# Data for lead-doped crystals: substitution energy and distance to the site's neighbours

Values of substitution energy and distance to the site's neighbours are given for 10 lead-doped crystals. They were obtained from PBEsol calculations run in the unnamed code.

```
crystal       crystal structure                             defect  substitution energy (eV)  mean distance to neighbours (Å)
Sc2O3                      C2/m         Pb-doped, cell of 30 atoms                      8.09                           2.3104
SrCu2Sb2                   Cmme         Pb-doped, cell of 30 atoms                      1.05                           2.7118
Cu2ZnSnS4                   I-4         Pb-doped, cell of 32 atoms                      1.78                           2.7395
Ga2Ag2TeS3                   C2         Pb-doped, cell of 32 atoms                      1.59                           2.7529
GaInSe2                       –  Pb-doped, sheet, cell of 36 atoms                      1.41                           2.7740
Ga2Ag2TeSe3                Fmm2         Pb-doped, cell of 32 atoms                      0.98                           2.9541
Nb3Sn                     Pm-3n         Pb-doped, cell of 32 atoms                      1.11                           2.9727
SnSe                  rock salt         Pb-doped, cell of 32 atoms                     -0.12                           3.0112
InBi2SbTe4S2                  –  Pb-doped, sheet, cell of 20 atoms                      0.49                           3.0602
Bi4Sb2Te9                     –  Pb-doped, sheet, cell of 30 atoms                      0.07                           3.1710
```

A larger distance to the site's neighbours mostly goes with a lower substitution energy in these crystals. A deviation: Pb-doped Ga2Ag2TeS3 has distance to the site's neighbours 2.7529 Å and substitution energy 1.59 eV, while Pb-doped SrCu2Sb2 has distance to the site's neighbours 2.7118 Å and substitution energy 1.05 eV. Although the distance to the site's neighbours of Pb-doped Ga2Ag2TeS3 is larger, its substitution energy is higher. Pb-doped Sc2O3 has the highest substitution energy in the table, 8.09 eV. The lowest is that of Pb-doped SnSe, -0.12 eV.

Defects: neutral. Reference for exchanged atoms: the pure elements.